### Density and formation energy computed for crystals of space group P1

The table lists the density and formation energy of 14 crystals of space group P1, calculated with PBEsol in GPAW 26.7.0.

| crystal | density (g/cm³) | formation energy (eV/atom) |
|---|---|---|
| SiGeO4 | 2.536 | −2.180 |
| SiSeS | 3.256 | −0.525 |
| Be2SiGeAs3P | 4.161 | −0.217 |
| Al3Ga2InAs6 | 4.572 | −0.346 |
| ScInSiGeO7 | 4.594 | −2.431 |
| Ba2AsPBr2 | 4.616 | −1.007 |
| LiZnPTe3Se | 4.738 | −0.259 |
| Ga4Te3Se2S | 5.183 | −0.421 |
| Ge6TeSe2S3 | 5.255 | −0.229 |
| AlGa3In2Sb3As3 | 5.319 | −0.167 |
| Zr3HfSe8 | 6.718 | −1.267 |
| Sn5Pb3Te4Se2S2 | 7.054 | −0.384 |
| GeSnBi2Te5 | 7.123 | −0.153 |
| Ta2SbAsO8 | 7.286 | −2.161 |

Sorting the rows by formation energy leaves the density without any recognisable pattern. Ta2SbAsO8 has the highest density in the table, 7.286 g/cm³, and SiGeO4 has the lowest density, 2.536 g/cm³.